The table below lists the energy above the bulk, minimum direct gap and effective hole mass of 8 sheets that contain selenium, calculated with rVV10 in the unnamed code.

| crystal | form | energy above the bulk (J/m²) | minimum direct gap (eV) | hole mass (mₑ) |
|---|---|---|---|---|
| GeSnSeS | 4 layers | 0.49 | 0.93 | 0.5 |
| AsSe2 | 2 layers | 0.43 | 1.24 | 0.3 |
| Bi3SbTe5Se | 2 layers | 0.43 | 0.46 | 0.2 |
| Sn4Se7S | 2 layers | 0.40 | 0.62 | 0.3 |
| PtSn2Se3S3 | single layer | 0.40 | 1.09 | 0.4 |
| ZrHf2Se4S2 | 2 layers | 0.39 | 1.33 | 0.2 |
| ScSiSe3 | single layer | 0.35 | 1.40 | 0.3 |
| Th2SeS5 | single layer | 0.32 | 1.96 | 0.7 |

There is a general tendency for the minimum direct gap to be smaller in crystals whose energy above the bulk is higher, with some departures. This does not hold for AsSe2 and Sn4Se7S. Although the energy above the bulk of AsSe2 is higher (0.43 J/m² compared with 0.40 J/m²), its minimum direct gap is larger (1.24 eV compared with 0.62 eV). Averaged over the 3 crystals that contain tin, the energy above the bulk is 0.43 J/m². For the rest of the table the mean is 0.38 J/m².